The volume per atom and band gap of crystals of two elements from calculation

Here we turn to 9 crystals of two elements. Their volume per atom and band gap, as listed in the table, come from calculations with r2SCAN+D3(BJ) performed in GPAW.

| crystal | structure | volume per atom (Å³) | band gap (eV) |
|---|---|---|---|
| AsI3 | R-3 | 38.282 | 2.402 |
| ZrSe2 | fluorite | 23.370 | 0.000 |
| SnO | Pmn2_1 | 19.364 | 1.663 |
| Mo2N | R-3m | 11.835 | 0.000 |
| Rb2O | antifluorite | 25.163 | 1.884 |
| GaTe | P-6m2 | 30.208 | 0.718 |
| NbS2 | R3m | 19.340 | 0.000 |
| Li3N | P6/mmm | 10.807 | 1.482 |
| SO2 | Aea2 | 17.236 | 2.845 |

Ordering the crystals by volume per atom does not bring any clear order into their values of band gap. Of the crystals listed, AsI3 has the largest volume per atom, at 38.282 Å³, and Li3N the smallest, at 10.807 Å³.